Here we look at 20 crystals that contain tin. For each one, the formation energy, Young's modulus, mean nearest-neighbour distance and bulk modulus were computed with MACE-MPA-0, using MACE 0.3.16, and the results are collected in the table.

```json
[
  {"crystal": "SiGe3Sn4O16", "structure": "Immm", "formation energy (eV/atom)": -1.86, "Young's modulus (GPa)": 274.97, "mean nearest-neighbour distance (Å)": 1.915, "bulk modulus (GPa)": 195.97},
  {"crystal": "LiAg2Sn", "structure": "Heusler", "formation energy (eV/atom)": -0.23, "Young's modulus (GPa)": 40.19, "mean nearest-neighbour distance (Å)": 2.880, "bulk modulus (GPa)": 58.53},
  {"crystal": "Sn5Te2Se3", "structure": "R-3m", "formation energy (eV/atom)": -0.38, "Young's modulus (GPa)": 52.86, "mean nearest-neighbour distance (Å)": 3.066, "bulk modulus (GPa)": 42.74},
  {"crystal": "MgSnN2", "structure": "I-42d", "formation energy (eV/atom)": -0.39, "Young's modulus (GPa)": 151.23, "mean nearest-neighbour distance (Å)": 2.100, "bulk modulus (GPa)": 140.85},
  {"crystal": "Ba3HfSn2O9", "structure": "P4/mmm", "formation energy (eV/atom)": -2.73, "Young's modulus (GPa)": 216.42, "mean nearest-neighbour distance (Å)": 2.264, "bulk modulus (GPa)": 141.14},
  {"crystal": "Sn4TeSe2S5", "structure": "Cm", "formation energy (eV/atom)": -0.33, "Young's modulus (GPa)": 52.41, "mean nearest-neighbour distance (Å)": 2.656, "bulk modulus (GPa)": 33.90},
  {"crystal": "Hf2CoAuSn2", "structure": "R3m", "formation energy (eV/atom)": -0.47, "Young's modulus (GPa)": 139.72, "mean nearest-neighbour distance (Å)": 2.622, "bulk modulus (GPa)": 128.08},
  {"crystal": "Mn3Ga2Co6Sn", "structure": "P-3m1", "formation energy (eV/atom)": -0.20, "Young's modulus (GPa)": 213.97, "mean nearest-neighbour distance (Å)": 2.473, "bulk modulus (GPa)": 166.74},
  {"crystal": "RbSn2As3O12", "structure": "R-3", "formation energy (eV/atom)": -1.61, "Young's modulus (GPa)": 85.84, "mean nearest-neighbour distance (Å)": 1.822, "bulk modulus (GPa)": 47.53},
  {"crystal": "InCuSnO4", "structure": "Imma", "formation energy (eV/atom)": -1.31, "Young's modulus (GPa)": 74.79, "mean nearest-neighbour distance (Å)": 2.075, "bulk modulus (GPa)": 110.04},
  {"crystal": "Mg4TiSnO8", "structure": "F-43m", "formation energy (eV/atom)": -2.69, "Young's modulus (GPa)": 181.12, "mean nearest-neighbour distance (Å)": 1.966, "bulk modulus (GPa)": 144.82},
  {"crystal": "SnPb7", "structure": "Pmm2", "formation energy (eV/atom)": 0.27, "Young's modulus (GPa)": 8.81, "mean nearest-neighbour distance (Å)": 2.981, "bulk modulus (GPa)": 24.97},
  {"crystal": "SrTi2SnO6", "structure": "P4/mmm", "formation energy (eV/atom)": -2.82, "Young's modulus (GPa)": 235.38, "mean nearest-neighbour distance (Å)": 2.133, "bulk modulus (GPa)": 179.36},
  {"crystal": "ScSn3As4", "structure": "Pm-3m", "formation energy (eV/atom)": -0.34, "Young's modulus (GPa)": 89.81, "mean nearest-neighbour distance (Å)": 2.858, "bulk modulus (GPa)": 72.78},
  {"crystal": "Si7Sn", "structure": "P-43m", "formation energy (eV/atom)": 0.08, "Young's modulus (GPa)": 102.16, "mean nearest-neighbour distance (Å)": 2.417, "bulk modulus (GPa)": 81.26},
  {"crystal": "Si5Sn3", "structure": "Pm", "formation energy (eV/atom)": 0.12, "Young's modulus (GPa)": 71.43, "mean nearest-neighbour distance (Å)": 2.455, "bulk modulus (GPa)": 68.75},
  {"crystal": "Na6CdSn2", "structure": "C2/m", "formation energy (eV/atom)": -0.18, "Young's modulus (GPa)": 17.44, "mean nearest-neighbour distance (Å)": 3.073, "bulk modulus (GPa)": 16.89},
  {"crystal": "BaSn2PbO6", "structure": "P4/mmm", "formation energy (eV/atom)": -1.92, "Young's modulus (GPa)": 198.79, "mean nearest-neighbour distance (Å)": 2.243, "bulk modulus (GPa)": 137.03},
  {"crystal": "Mn3Cu3Sn2", "structure": "P-3m1", "formation energy (eV/atom)": 0.07, "Young's modulus (GPa)": 84.88, "mean nearest-neighbour distance (Å)": 2.636, "bulk modulus (GPa)": 39.37},
  {"crystal": "CuSnO3", "structure": "C2/m", "formation energy (eV/atom)": -1.26, "Young's modulus (GPa)": 90.94, "mean nearest-neighbour distance (Å)": 1.957, "bulk modulus (GPa)": 85.92}
]
```

A crystal with a higher formation energy will, more often than not, have a lower Young's modulus. Mn3Ga2Co6Sn and RbSn2As3O12 run against this tendency. Mn3Ga2Co6Sn has the higher formation energy of the two (-0.20 eV/atom and -1.61 eV/atom), while its Young's modulus is higher (213.97 GPa and 85.84 GPa). Group the crystals by whether they contain oxygen. The 8 that do have a mean formation energy of -2.02 eV/atom, the others one of -0.17 eV/atom.